**Values of net spin moment per atom and density of states near the Fermi level for crystals of space group I4/mmm**

The table lists net spin moment per atom and density of states near the Fermi level for 12 crystals of space group I4/mmm. All values were calculated with LDA in VASP 6.6.1. The crystal structures had been relaxed beforehand with r2SCAN.

| crystal | net moment per atom (μB) | DOS within 0.2 eV of the Fermi level (states/eV per atom) |
|---|---|---|
| ThMn2 | 1.67 | 1.691 |
| ThFe2 | 1.24 | 1.329 |
| Fe2NiPt5 | 1.08 | 1.218 |
| FeCo2Pd | 1.58 | 1.067 |
| Ba2Fe2Se2Br2O | 0.87 | 0.703 |
| In2CoF4 | 0.43 | 0.671 |
| Ti3Cu4 | 0.04 | 0.607 |
| Ba2Fe2Se2Cl2O | 0.89 | 0.556 |
| Ba2Fe2Se2OF2 | 0.87 | 0.536 |
| Ba2Fe2H2Se2O | 0.87 | 0.534 |
| Sc2Zn4FeGe2 | 0.18 | 0.530 |
| Sr2CrO4 | 0.26 | 0.392 |

Of the crystals in the table, ThMn2 has the largest net spin moment per atom, at 1.67 μB. The smallest net spin moment per atom belongs to Ti3Cu4, at 0.04 μB. The density of states near the Fermi level and the net spin moment per atom tend to rise together in this table. Compare Ti3Cu4 with Ba2Fe2H2Se2O. The density of states near the Fermi level of Ti3Cu4 is higher: 0.607 states/eV per atom against 0.534 states/eV per atom. The net spin moment per atom of Ti3Cu4 is smaller: 0.04 μB against 0.87 μB. The comparison of Ba2Fe2Se2Br2O with Ba2Fe2Se2Cl2O gives one more exception. The density of states near the Fermi level is 0.703 states/eV per atom for Ba2Fe2Se2Br2O and 0.556 states/eV per atom for Ba2Fe2Se2Cl2O, so Ba2Fe2Se2Br2O has the higher value. The net spin moment per atom is 0.87 μB for Ba2Fe2Se2Br2O and 0.89 μB for Ba2Fe2Se2Cl2O, which makes it smaller for Ba2Fe2Se2Br2O.